The table lists 10 crystals of space group C2/m. For each crystal it gives the density of states near the Fermi level, mean nearest-neighbour distance, formation energy and density. All values were calculated with PBEsol in Quantum ESPRESSO.

```
crystal    DOS within 0.2 eV of the Fermi level (states/eV per atom)  mean nearest-neighbour distance (Å)  formation energy (eV/atom)  density (g/cm³)
Ti3Al2Co2                                                       0.88                                2.506                      -0.351             5.45
CsYNi4As4                                                       0.62                                2.462                      -0.526             6.30
Ta4Ru2N3                                                        0.60                                2.098                      -0.699            14.30
Al4Ni3                                                          0.50                                2.394                      -0.391             4.81
Zr2Ti3N5                                                        0.40                                2.123                      -1.902             6.34
NbW6                                                            0.38                                2.720                      -0.042            17.87
Cu5Pt                                                           0.32                                2.509                      -0.069            11.81
Hf3Ta2N5                                                        0.31                                2.203                      -1.621            14.62
Al4CuRh                                                         0.29                                2.602                      -0.417             5.42
NbSb2                                                           0.16                                2.840                      -0.323             8.39
```

NbW6 has the highest density in the table, at 17.87 g/cm³. Al4Ni3 has the lowest, at 4.81 g/cm³. In this table, the density and the density of states near the Fermi level show no clear relation. The mean density is 5.23 g/cm³ for the 3 crystals that contain aluminium. It is 11.38 g/cm³ for the others.